Values of gap between filled and empty levels and maximum atomic spin moment for a set of point defects in crystals that contain bromine

For 12 point defects in crystals that contain bromine, I calculated the gap between filled and empty levels and maximum atomic spin moment with PBE+D3(BJ) in GPAW 26.7.0, and the results are in the table below.

| crystal | crystal structure | defect | gap between filled and empty levels (eV) | max. spin moment of an atom (μB) |
|---|---|---|---|---|
| VBrCl | Cm | Se-doped, cell of 36 atoms | 0.05 | 2.41 |
| NiBr2 | R-3m | 25% In | 0.00 | 1.27 |
| InBrO | Pmmn | 12.5% S | 0.34 | 0.45 |
| BiBr3 | P-31m | 16.7% Te | 0.45 | 0.34 |
| GaSBr | Pmmn | Te-doped, cell of 24 atoms | 0.32 | 0.34 |
| TiBr4 | C2/c | 6.25% S | 0.36 | 0.33 |
| BeBr2 | Ibam | Sb-doped, cell of 30 atoms | 0.90 | 0.31 |
| MoTe4Br | P-1 | Bi-doped, cell of 24 atoms | 0.00 | 0.30 |
| SbSBr | Pnma | Sb vacancy, cell of 23 atoms | 0.16 | 0.14 |
| AuBr | P4_2/ncm | Cd-doped, cell of 32 atoms | 0.00 | 0.14 |
| HfBrN | Pmmn | Br vacancy, cell of 23 atoms | 0.10 | 0.12 |
| SnPb2I4Br2 | P3m1 | I vacancy (site 2 of 4), cell of 35 atoms | 0.21 | 0.09 |

Between the gap between filled and empty levels and the maximum atomic spin moment there is no clear connection in these results.